On the density, formation energy and elastic constant C13 of crystals that contain carbon

Calculated values of the density, formation energy and elastic constant C13 are given below for 7 crystals that contain carbon. They were obtained with PBEsol, using Quantum ESPRESSO.

| crystal | density (g/cm³) | formation energy (eV/atom) | C13 (GPa) |
|---|---|---|---|
| TiTaC2 (P4/mmm) | 10.04 | -0.87 | 115.39 |
| TiTaNbC3 (I4mm) | 9.30 | -0.78 | 119.88 |
| SnC (wurtzite) | 6.84 | 0.76 | 54.74 |
| B2TeC (I-42d) | 5.90 | 0.44 | 109.98 |
| CaAl2C2 (P-3m1) | 3.06 | -0.26 | 49.16 |
| RbC8 (P6/mmm) | 2.54 | -0.07 | 13.12 |
| LiBC (P6_3/mmc) | 2.19 | -0.40 | -2.35 |

Crystals with a higher elastic constant C13 tend to have a higher density as well. Comparison of TiTaNbC3 with TiTaC2 shows a departure from this pattern. The elastic constant C13 of TiTaNbC3 is higher (119.88 GPa compared with 115.39 GPa), whereas its density is lower (9.30 g/cm³ compared with 10.04 g/cm³).